Films with (010) faces: calculated electron affinity and minimum direct gap

The table lists the electron affinity and minimum direct gap of 8 films with (010) faces, as calculated with revTPSS in VASP. All calculations were performed on structures previously relaxed with PBE.

| crystal | crystal structure | film | electron affinity (eV) | minimum direct gap (eV) |
|---|---|---|---|---|
| Ta2O5(010) | Pmmn | 13.1 Å | 4.51 | 2.1 |
| AlGa2As3(010) | Imm2 | 18.3 Å | 4.18 | 1.2 |
| Cd3TeSeS(010) | Imm2 | 8.9 Å | 4.16 | 1.3 |
| Ga3InAs4(010) | Cm | 10.4 Å | 4.00 | 1.1 |
| YTaO4(010) | C2/c | 16.6 Å | 3.41 | 3.7 |
| YSc4N5(010) | Immm | 6.9 Å | 3.15 | 0.2 |
| ScGaN2(010) | Pmmn | 6.7 Å | 2.48 | 2.0 |
| ZrO2(010) | P2_1/c | 10.5 Å | 1.34 | 2.2 |

No clear relation between the minimum direct gap and the electron affinity is seen in this table. For the 3 entries that contain oxygen, the mean minimum direct gap comes to 2.7 eV. The other entries give a mean of 1.2 eV. Of all entries, YTaO4(010) has the largest minimum direct gap, at 3.7 eV, while YSc4N5(010) has the smallest, at 0.2 eV.